Calculated bulk modulus, formation energy, mean nearest-neighbour distance and Young's modulus are given for 11 crystals of space group C222_1. The calculations were done with PET-MAD-S 1.6 in UPET 0.3.1.

| crystal | bulk modulus (GPa) | formation energy (eV/atom) | mean nearest-neighbour distance (Å) | Young's modulus (GPa) |
|---|---|---|---|---|
| MgZnHgTe3 | 41 | -0.619 | 2.73 | 42.7 |
| BaSrSi4 | 56 | -0.427 | 2.71 | 77.8 |
| BaCaSi4 | 57 | -0.395 | 2.66 | 71.4 |
| In3SbP2 | 57 | -0.292 | 2.61 | 69.7 |
| AlGaInSb2P | 54 | -0.294 | 2.57 | 75.3 |
| AlGa2Sb2As | 55 | -0.320 | 2.54 | 82.1 |
| AlGaInAs3 | 63 | -0.463 | 2.49 | 87.9 |
| Si2Ge3Sn | 67 | 0.043 | 2.45 | 99.8 |
| Si4GeSn | 75 | 0.085 | 2.42 | 111.9 |
| Al3AsP2 | 75 | -0.692 | 2.39 | 112.3 |
| AlGa2AsN2 | 133 | -0.504 | 2.04 | 191.3 |

Of all entries, the mean nearest-neighbour distance of MgZnHgTe3 is largest (2.73 Å). That of AlGa2AsN2 is smallest (2.04 Å). The mean nearest-neighbour distance and the Young's modulus tend to move in opposite directions. A larger mean nearest-neighbour distance is mostly found with a lower Young's modulus. BaSrSi4 is an exception. Its mean nearest-neighbour distance is larger than that of In3SbP2 (2.71 Å against 2.61 Å). Yet its Young's modulus, 77.8 GPa, is higher than that of In3SbP2, 69.7 GPa.

It cannot be concluded from calculations of this kind that every crystal listed can be made. Some of them exist only on paper.